Worked example: band gap, electron affinity and ionisation energy of films that contain lithium

The values in the table are not measured but calculated: band gap, electron affinity and ionisation energy for 8 films that contain lithium, obtained with PBE in CP2K. A relaxation with PBEsol preceded these calculations and provided the crystal structures.

```
crystal	crystal structure	film	band gap (eV)	electron affinity (eV)	ionisation energy (eV)
Li2BrCl(11-20)	P3m1	12.0 Å	5.3	2.12	7.4
Li4BrCl3(010)	C2/m	3.6 Å	5.1	1.97	7.0
LiF(110)	rock salt	4.3 Å	5.8	1.11	7.0
LiAlS2(11-20)	P3m1	5.6 Å	2.9	3.57	6.4
RbLiF2(001)	C2/c	3.9 Å	5.0	0.97	6.0
Li2HCl(11-20)	R-3m	8.3 Å	3.6	1.81	5.4
Li3Bi(0001)	P6_3/mmc	4.2 Å	1.0	2.00	3.0
Li2ZrN2(10-11)	P-3m1	5.0 Å	1.7	1.07	2.8
```

If we order the crystals by band gap, the ionisation energy mostly increases along the list as well. Check LiF(110) and Li2BrCl(11-20) for yourself. LiF(110) has the larger band gap (5.8 eV, against 5.3 eV for Li2BrCl(11-20)), yet its ionisation energy (7.0 eV) is lower than that of Li2BrCl(11-20) (7.4 eV). The largest band gap in the table is that of LiF(110), at 5.8 eV. At the other end stands Li3Bi(0001), with 1.0 eV.